Here the calculated basal-plane product of resistivity and mean free path, density of states near the Fermi level and c-axis Drude plasma energy are shown for 6 crystals of space group P4/mmm. The values come from LDA calculations carried out in FLEUR MaX-R8.1. The calculations start from structures that were relaxed earlier with PBEsol. Unlike the other columns, the mean atomic mass needs no calculation, since it is fixed by the formula alone.

<table>
<tr><th>crystal</th><th>basal-plane product of resistivity and mean free path (×10⁻¹⁶ Ω m²)</th><th>mean atomic mass (u)</th><th>DOS within 0.2 eV of the Fermi level (states/eV per atom)</th><th>c-axis Drude plasma energy (eV)</th></tr>
<tr><td>TiAl</td><td>7.997</td><td>37.42</td><td>0.909</td><td>4.6</td></tr>
<tr><td>NiW</td><td>5.327</td><td>121.27</td><td>0.910</td><td>5.1</td></tr>
<tr><td>TaAl</td><td>15.921</td><td>103.97</td><td>0.377</td><td>6.5</td></tr>
<tr><td>NbRh</td><td>5.664</td><td>97.91</td><td>0.810</td><td>7.9</td></tr>
<tr><td>ZnNi</td><td>12.937</td><td>62.04</td><td>0.295</td><td>7.9</td></tr>
<tr><td>AgAu</td><td>9.151</td><td>152.42</td><td>0.293</td><td>8.3</td></tr>
</table>

In this table, a larger basal-plane product of resistivity and mean free path mostly goes along with a lower density of states near the Fermi level. One exception is TaAl compared with AgAu: its basal-plane product of resistivity and mean free path is larger, 15.921 ×10⁻¹⁶ Ω m² against 9.151 ×10⁻¹⁶ Ω m², but its density of states near the Fermi level of 0.377 states/eV per atom is higher than the 0.293 states/eV per atom of AgAu. The two ends of the basal-plane product of resistivity and mean free path column are TaAl, whose value of 15.921 ×10⁻¹⁶ Ω m² is the largest, and NiW, whose value of 5.327 ×10⁻¹⁶ Ω m² is the smallest.